# Lattice parameter a and elastic constant C11 of crystals of space group P-43m from calculation

For 7 crystals of space group P-43m, the lattice parameter a and elastic constant C11 given in the table were obtained from Stillinger-Weber calculations performed with LAMMPS 22 Jul 2025.

```
crystal   a (Å)  C11 (GPa)
ZnCd3S4    5.73     107.67
Zn4TeSe3   5.79     106.36
ZnCd3Se4   5.96      91.60
Zn4Te3Se   5.99      91.38
Hg4Te3Se   6.37      59.55
ZnCd3Te4   6.38      66.86
Cd3HgTe4   6.47      61.57
```

Among the crystals in the table, ZnCd3S4 has the highest elastic constant C11 (107.67 GPa), whereas Hg4Te3Se has the lowest (59.55 GPa). Across the table, the elastic constant C11 generally runs opposite to the lattice parameter a: where the lattice parameter a is larger, the elastic constant C11 is usually lower. This trend does not hold for every pair, however. Of ZnCd3Te4 and Hg4Te3Se, ZnCd3Te4 has the larger lattice parameter a (6.38 Å against 6.37 Å), yet its elastic constant C11 (66.86 GPa) is higher than that of Hg4Te3Se (59.55 GPa). The series ZnCd3S4 107.67 GPa, ZnCd3Se4 91.60 GPa, ZnCd3Te4 66.86 GPa shows an elastic constant C11 that decreases with every step down the group of the changing element.